Table of band gaps for crystals that contain sulfur

This table holds calculated band gaps for 10 crystals that contain sulfur. The method was WC, run in FLEUR MaX-R8.1. The geometries were not relaxed in these runs. They had been relaxed with PBEsol before. The mean atomic mass is not a calculated result. It follows from the formula.

```
crystal      structure  mean atomic mass (u)  band gap (eV)
ZnCd3Te2SeS         Pm                    96          0.000
ZrSnS4            Cmmm                    56          0.000
Ni2SeS            P3m1                    57          0.000
ZnPbTeS            R3m                   108          0.000
PbS          rock salt                   120          0.188
ZnHgS2             R3m                    83          0.323
GaInCu2S4          I-4                    55          0.333
AgAuS             Cmcm                   112          0.365
Rb2Pt3S4          Fmmm                    98          1.344
Na3LuY2S6         C2/m                    51          2.125
```

Sorting by the band gap does not sort the mean atomic mass in any clear way.